This table holds calculated minimum direct gaps for 12 crystals that contain indium. The calculations were done in CP2K at the PBE+D4 level. We took the crystal structures from an earlier relaxation with PBEsol. Mind that the mean atomic mass is not calculated here. It is fixed by the chemical formula.

| crystal | mean atomic mass (u) | minimum direct gap (eV) |
|---|---|---|
| AlGaIn3As5 (Cm) | 81.6 | 0.1 |
| AlGaIn3P5 (Cm) | 59.6 | 1.2 |
| AlIn5N6 (Cm) | 57.1 | 0.2 |
| Al3InAs3P (Pm) | 56.4 | 1.3 |
| GaInN2 (Pmc2_1) | 53.1 | 0.5 |
| InCuO2 (P6_3/mmc) | 52.6 | 0.8 |
| AlGaIn3N5 (Cm) | 51.1 | 0.5 |
| K2GaInCl6 (Fm-3m) | 47.5 | 1.6 |
| InAlN2 (P3m1) | 42.5 | 1.0 |
| AlInO3 (R32) | 38.0 | 2.8 |
| Al3Ga2InN6 (P3m1) | 34.9 | 1.3 |
| Al3InN4 (P3m1) | 31.5 | 1.4 |

Of the crystals in the table, AlInO3 has the largest minimum direct gap (2.8 eV) and AlGaIn3As5 the smallest (0.1 eV). There is a tendency for the mean atomic mass to be lower when the minimum direct gap is larger.

One exception is AlGaIn3P5. Its minimum direct gap is larger than that of AlGaIn3N5 (1.2 eV against 0.5 eV), and still its mean atomic mass, at 59.6 u, is higher than that of AlGaIn3N5, at 51.1 u. Going down a group in the series AlGaIn3N5 0.5 eV, AlGaIn3P5 1.2 eV, AlGaIn3As5 0.1 eV, the minimum direct gap does not change in one direction throughout.